# Crystals of three elements compared by mean nearest-neighbour distance, band gap and effective electron mass

The mean nearest-neighbour distance, band gap and effective electron mass shown here were calculated for 18 crystals of three elements with SIESTA 5.4.2 at the AM05 level.

```
crystal,mean nearest-neighbour distance (Å),band gap (eV),electron mass (mₑ)
Pb5Te4S (I4/mmm),3.1250,0.5,0.18
Rb3NaF4 (Pm-3m),2.7450,5.2,0.54
NaCu2Br3 (Cmcm),2.6157,1.9,0.39
Mg3ZnSe4 (P-43m),2.5171,2.3,0.17
CdSiAs2 (I-42d),2.4485,0.6,0.05
TiNiGe (half-Heusler),2.4181,0.7,0.92
MnCdS2 (Cm),2.4016,1.4,1.87
Ca3ZnO4 (Cmmm),2.3027,3.1,0.34
CdSn3O4 (P3m1),2.2231,0.5,0.44
La3ScO6 (R3),2.2118,4.0,0.83
ScInN2 (P3m1),2.1146,1.6,0.21
NaAuO (Cmme),2.0723,1.7,0.83
CdSb2O6 (P-31m),2.0662,1.1,0.20
Ti2SN2 (Cmc2_1),1.9728,1.3,1.03
AlGa2N3 (Cm),1.9207,2.6,0.22
TiSiO4 (Cmmm),1.8313,1.0,0.81
WMoO6 (P4/n),1.8174,0.7,0.23
Li2SiN2 (I4/mmm),1.8078,0.9,0.36
```

Across these crystals, the effective electron mass varies without a clear dependence on the band gap. No crystal in the table exceeds the effective electron mass of MnCdS2, 1.87 mₑ, and none falls below that of CdSiAs2, 0.05 mₑ. Crystals that contain sulfur, 3 in number, average 1.03 mₑ in effective electron mass, compared with 0.44 mₑ for the rest. AM05 tends to give band gaps below the measured values.